The following table collects the maximum zone-centre phonon frequency without LO shift, lattice parameter a and density for 8 crystals of the CsCl type. Every entry comes from a calculation with SevenNet-0 in SevenNet.

| crystal | max. phonon at Γ, no LO shift (cm⁻¹) | a (Å) | density (g/cm³) |
|---|---|---|---|
| ThLa | 31 | 4.07 | 9.162 |
| YRh | 113 | 3.44 | 7.791 |
| TiIr | 140 | 3.12 | 13.107 |
| TiW | 162 | 3.16 | 12.236 |
| ZnCu | 180 | 2.96 | 8.248 |
| FeCo | 187 | 2.85 | 8.268 |
| CoCu | 239 | 2.84 | 8.866 |
| CoSi | 264 | 2.78 | 6.703 |

The highest maximum zone-centre phonon frequency without LO shift in the table belongs to CoSi (264 cm⁻¹). The lowest belongs to ThLa (31 cm⁻¹). Here the two properties run against each other: where the maximum zone-centre phonon frequency without LO shift is higher, the lattice parameter a is usually smaller. A departure from this is found for TiW and TiIr. Although the maximum zone-centre phonon frequency without LO shift of TiW is higher (162 cm⁻¹ versus 140 cm⁻¹), its lattice parameter a is larger (3.16 Å versus 3.12 Å). Splitting the table helps here. The 3 crystals that contain cobalt average 230 cm⁻¹ in maximum zone-centre phonon frequency without LO shift, while the rest average 125 cm⁻¹.